## Ionisation energy, electron affinity and band gap in a set of films with (001) faces

We calculated the ionisation energy, electron affinity and band gap of 9 films with (001) faces with MS2, using VASP 6.6.1. The table shows the results. All structures used here had first been relaxed with r2SCAN.

| crystal | crystal structure | film | ionisation energy (eV) | electron affinity (eV) | band gap (eV) |
|---|---|---|---|---|---|
| TaVO5(001) | P2_1/m | 12.4 Å | 6.0 | 5.2 | 0.75 |
| RbCl(001) | rock salt | 13.4 Å | 6.2 | 0.8 | 5.35 |
| CaI2(001) | Pnnm | 13.7 Å | 6.3 | 2.1 | 4.21 |
| BiPO4(001) | Cmcm | 10.8 Å | 7.4 | 3.3 | 4.10 |
| HfO2(001) | Pbca | 5.0 Å | 7.5 | 4.0 | 3.48 |
| ZrGeO4(001) | I4_1/a | 5.3 Å | 7.5 | 3.5 | 4.04 |
| ZnWO4(001) | P2/c | 12.3 Å | 7.9 | 5.0 | 2.87 |
| GeSnO4(001) | I4_1/a | 10.7 Å | 8.1 | 6.4 | 1.66 |
| Ta2O5(001) | C2/c | 8.0 Å | 8.5 | 5.3 | 3.19 |

The electron affinity ranges from 0.8 eV for RbCl(001) to 6.4 eV for GeSnO4(001). As a tendency, the electron affinity decreases as the band gap increases, so crystals with a larger band gap mostly show a smaller electron affinity. The tendency does not hold for GeSnO4(001) and TaVO5(001). Although the band gap of GeSnO4(001) is larger (1.66 eV against 0.75 eV), its electron affinity is larger (6.4 eV against 5.2 eV).